Calculations with LDA in GPAW gave the minimum direct gaps for 20 crystals that contain aluminium, which are tabulated below. The calculations were carried out on structures relaxed with r2SCAN. The mean atomic mass in the table was obtained directly from the formula and not from the calculations.

| crystal | minimum direct gap (eV) | mean atomic mass (u) |
|---|---|---|
| Al4GaB3P8 (Cm) | 0.8 | 28.6 |
| NbAlO4 (I-4m2) | 1.8 | 30.6 |
| Al3InP4 (Pm) | 1.6 | 40.0 |
| LuSc2AlO6 (P-6m2) | 3.5 | 38.8 |
| Al2SiO5 (Pnma) | 5.3 | 20.3 |
| LaYAl2O6 (P-3m1) | 3.7 | 37.8 |
| Al3BN4 (Cm) | 3.6 | 18.5 |
| AlAs (P4_2/mnm) | 1.5 | 51.0 |
| Al3InAs2P2 (Pm) | 1.4 | 50.9 |
| Al4In2Sb3As3 (Cm) | 0.2 | 77.3 |
| Al3GaAs2P2 (Pm) | 1.4 | 45.3 |
| Al6MoO12 (R-3) | 2.5 | 23.7 |
| LuYScAlO6 (R3) | 4.4 | 43.2 |
| SrHfAl2O6 (R32) | 3.7 | 41.6 |
| Al5GaN6 (P31m) | 3.9 | 24.1 |
| Al3Ga2InP6 (Pm) | 1.4 | 43.4 |
| SrAl2B2O7 (R32) | 4.6 | 22.9 |
| Al2SbAs (P3m1) | 0.3 | 62.7 |
| SrZrAl2O6 (I-42m) | 2.8 | 32.9 |
| YScAl2O6 (P-3m1) | 4.2 | 28.4 |

Across the table, the mean atomic mass mostly decreased where the minimum direct gap increased. The tendency did not hold for LuYScAlO6 compared with Al6MoO12: with a larger minimum direct gap (4.4 eV against 2.5 eV), LuYScAlO6 had a higher mean atomic mass, 43.2 u against 23.7 u. For the 5 crystals that contain arsenic, the mean minimum direct gap came to 1.0 eV. For the remaining crystals it came to 3.2 eV. Among these crystals, the minimum direct gap was largest for Al2SiO5, with 5.3 eV, and smallest for Al4In2Sb3As3, with 0.2 eV.